Net spin moments per atom of crystals that contain manganese

The table lists the net spin moments per atom of 14 crystals that contain manganese, calculated with PBE in the unnamed code. The column for mean atomic mass is derived from the formula, not from the calculations.

| crystal | mean atomic mass (u) | net moment per atom (μB) |
|---|---|---|
| Hf2Ta3MnSb2 (Pm) | 149.8 | 0.12 |
| CsMnAs2Te7 (C2) | 111.9 | 0.25 |
| Mn3Fe2CoPt2 (C2/m) | 90.7 | 2.21 |
| Mn2Fe2Ni5Pt (P4mm) | 71.0 | 1.59 |
| MnSe2 (Fd-3m) | 71.0 | 0.97 |
| MnFe2Ge (Heusler) | 59.8 | 0.75 |
| MnFeCoNi (P4mm) | 57.1 | 2.18 |
| Mn2AlAs (P2_1) | 52.9 | 0.98 |
| MnFe7N2 (P4/mmm) | 47.4 | 2.05 |
| MnZnS2 (Cm) | 46.1 | 0.00 |
| VMnB2S6 (R-3) | 32.0 | 0.60 |
| Li4Mn3FeAs4O16 (Pm) | 28.7 | 0.68 |
| MnCrB4 (Pmmm) | 25.0 | 0.20 |
| Ti2MnB6 (R-3m) | 23.9 | 0.27 |

The largest net spin moment per atom in the table belongs to Mn3Fe2CoPt2, at 2.21 μB, and the smallest net spin moment per atom to MnZnS2, at 0.00 μB. For these crystals, knowing the net spin moment per atom says little about the mean atomic mass.